**Crystals of space group P4/mmm: volume per atom, Fermi velocity and net spin moment per atom**

I ran AM05 calculations in VASP 6.6.1 for 8 crystals of space group P4/mmm, and the table collects their volume per atom, Fermi velocity and net spin moment per atom.

\begin{tabular}{lrrr}
\hline
crystal & volume per atom (Å³) & mean Fermi velocity (×10⁵ m/s) & net moment per atom (μB) \\
\hline
MnPd & 14.39 & 5.47 & 2.20 \\
FePd & 13.13 & 4.67 & 1.62 \\
CoPt & 12.83 & 3.95 & 1.10 \\
CoPd & 12.62 & 3.20 & 1.12 \\
Mn2ZnNi & 12.27 & 2.90 & 1.78 \\
Co2SiGe & 11.18 & 3.38 & 0.21 \\
CrInCN & 11.14 & 3.41 & 0.60 \\
CoNiC2 & 7.57 & 3.88 & 0.22 \\
\hline
\end{tabular}

Of all entries, MnPd has the largest net spin moment per atom, at 2.20 μB, and Co2SiGe has the smallest, at 0.21 μB. As a rule, the larger the volume per atom, the larger the net spin moment per atom, although the trend is not strict. CoPt does not fit the trend. Compared with Mn2ZnNi, its volume per atom is larger (12.83 Å³ against 12.27 Å³), while its net spin moment per atom is smaller (1.10 μB against 1.78 μB). Mean net spin moment per atom: 0.66 μB for the 4 crystals that contain cobalt, 1.55 μB for all others.